Here we collect calculated values of the formation energy and density of states near the Fermi level for 8 crystals that contain strontium. Every value comes from TPSS calculations run in VASP.

```
crystal           structure  formation energy (eV/atom)  DOS within 0.2 eV of the Fermi level (states/eV per atom)
Sr2TiNbO6            P4/mmm                     −3.0813                                                       0.22
Sr2TiRuO6            P4/mmm                     −2.5413                                                       0.38
Sr2TiIrO6            P4/mmm                     −2.4292                                                       0.39
SrRuO3     cubic perovskite                     −1.8055                                                       0.33
Sr2PdS3                Immm                     −1.5138                                                       0.33
Sr2PdSe3               Immm                     −1.4264                                                       0.44
Sr3GaO                Pm-3m                     −1.2607                                                       0.98
SrGa2                P6/mmm                     −0.5211                                                       0.45
```

Of the crystals listed, SrGa2 has the highest formation energy (−0.5211 eV/atom) and Sr2TiNbO6 the lowest (−3.0813 eV/atom). As a general trend, a crystal with a higher formation energy tends to have a higher density of states near the Fermi level too. One case running against this is Sr2PdS3, whose formation energy (−1.5138 eV/atom) exceeds that of Sr2TiIrO6 (−2.4292 eV/atom) while its density of states near the Fermi level (0.33 states/eV per atom) is lower than that of Sr2TiIrO6 (0.39 states/eV per atom). Averaged over the 3 crystals that contain titanium, the formation energy is −2.6839 eV/atom. For the remaining crystals it is −1.3055 eV/atom.